Calculated substitution energy and distance to the site's neighbours for a set of mercury-doped crystals that contain oxygen

This screening covered 7 mercury-doped crystals that contain oxygen. Their substitution energy and distance to the site's neighbours were computed with PBE in VASP and are collected in the table.

```
crystal    crystal structure                      defect  substitution energy (eV)  mean distance to neighbours (Å)
AlGaIn2O6                 R3  Hg-doped, cell of 40 atoms                     8.579                           2.3060
NaTeHO4               P2_1/c  Hg-doped, cell of 28 atoms                     3.574                           2.4631
ZnO              zinc blende  Hg-doped, cell of 32 atoms                     2.792                           2.2686
La2AlGaO6                R-3  Hg-doped, cell of 40 atoms                     6.553                           2.2379
GaInCu2O4              P-3m1  Hg-doped, cell of 32 atoms                     4.054                           2.3371
ScGaCu2O4              P-3m1  Hg-doped, cell of 32 atoms                     9.351                           2.3133
Al2O3                   C2/m  Hg-doped, cell of 30 atoms                     9.303                           2.2611
```

Hg-doped NaTeHO4 has the largest distance to the site's neighbours in the set, at 2.4631 Å, while the smallest distance to the site's neighbours belongs to Hg-doped La2AlGaO6, at 2.2379 Å. Set against the distance to the site's neighbours, the substitution energy of these crystals shows no evident trend. With almost equal distance to the site's neighbours, 2.2686 Å for Hg-doped ZnO and 2.2611 Å for Hg-doped Al2O3, the two crystals still differ clearly in substitution energy: 2.792 eV and 9.303 eV.

The defect energies are given for neutral defects, with atoms exchanged with the pure elements.